Calculations with PBE, run in the unnamed code, provide the densities of the 9 crystals that contain fluorine listed below. The mean atomic mass is obtained from the formula, not from the computational results.

| crystal | density (g/cm³) | mean atomic mass (u) |
|---|---|---|
| Hf3F2 (P4/mmm) | 8.94 | 115 |
| TaF (CsCl type) | 11.82 | 100 |
| Cd3AgF (Cmmm) | 6.88 | 93 |
| TeS2F2 (P6/mmm) | 2.97 | 46 |
| Be3CdF2 (P6/mmm) | 3.93 | 30 |
| KF (Cm) | 2.79 | 29 |
| KF (P4/mmm) | 2.79 | 29 |
| NaF (NiAs type) | 2.65 | 21 |
| NaF (Pmma) | 2.69 | 21 |

As a rule, those crystals whose mean atomic mass is higher also have a density that is higher. Not every crystal fits. Hf3F2 has a higher mean atomic mass than TaF (115 u against 100 u), but a lower density (8.94 g/cm³ against 11.82 g/cm³). The difference in density between Hf3F2 and TaF is explained by the space the atoms occupy. The volume per atom of Hf3F2 is 21.31 Å³ against 14.05 Å³, which more than offsets its heavier atoms.